For 7 crystals of space group P3m1 that contain selenium, we calculated the minimum optical phonon frequency, lattice parameter a, density and minimum direct gap with r2SCAN+rVV10, using the unnamed plane-wave code. The results are collected in the table.

| crystal | min. optical phonon at Γ (cm⁻¹) | a (Å) | density (g/cm³) | minimum direct gap (eV) |
|---|---|---|---|---|
| TiSnSeS3 | 27 | 3.581 | 4.3 | 0.43 |
| TiSnSe2S2 | 25 | 3.626 | 4.7 | 0.49 |
| WMoTe2Se2 | 15 | 3.417 | 8.3 | 0.56 |
| Mo2Te3Se | 24 | 3.481 | 7.4 | 0.85 |
| Ga3InSe4 | 19 | 3.815 | 5.2 | 1.13 |
| W2TeSe3 | 22 | 3.356 | 9.3 | 1.17 |
| Zr2SeS3 | 28 | 3.702 | 4.2 | 1.37 |

Crystals with a higher density tend to have a lower minimum optical phonon frequency. One exception is Mo2Te3Se, whose density of 7.4 g/cm³ is higher than the 5.2 g/cm³ of Ga3InSe4, whilst its minimum optical phonon frequency, 24 cm⁻¹, is higher than 19 cm⁻¹. The 3 crystals that contain sulfur have a mean minimum optical phonon frequency of 27 cm⁻¹, the others one of 20 cm⁻¹.